# Calculated surface energy and work function for films that contain indium

Below you will find 11 films that contain indium with their surface energy and work function, all of them computed with PBEsol in Quantum ESPRESSO.

| crystal | crystal structure | film | surface energy (J/m²) | work function (eV) |
|---|---|---|---|---|
| In3SbP2(010) | Imm2 | 6.4 Å | 0.7 | 4.625 |
| InBi(100) | P4/nmm | 12.2 Å | 0.5 | 4.126 |
| In3Ni2(0001) | P-3m1 | 15.9 Å | 1.2 | 4.274 |
| InTe(101) | I4/mcm | 10.7 Å | 0.4 | 4.259 |
| In4Au(110) | Ccce | 8.3 Å | 0.6 | 4.025 |
| In2Au(110) | antifluorite | 9.2 Å | 0.7 | 4.333 |
| InPb(010) | C2/m | 13.7 Å | 0.5 | 3.755 |
| AlIn4N5(110) | C2/m | 6.1 Å | 1.8 | 4.770 |
| InNi(10-10) | P6/mmm | 16.5 Å | 1.3 | 4.219 |
| Ga2InN3(10-10) | P-3m1 | 8.0 Å | 2.2 | 4.631 |
| InAgAu(11-20) | R3m | 6.2 Å | 0.7 | 4.393 |

- Looking down the columns, the crystals with the higher surface energy usually also have the larger work function.
- This does not hold for In4Au(110) and InTe(101). Although In4Au(110) has a higher surface energy, 0.6 J/m² against 0.4 J/m², its work function of 4.025 eV is smaller than the 4.259 eV of InTe(101).
- AlIn4N5(110) has the largest work function in the table, 4.770 eV, and InPb(010) the smallest, 3.755 eV.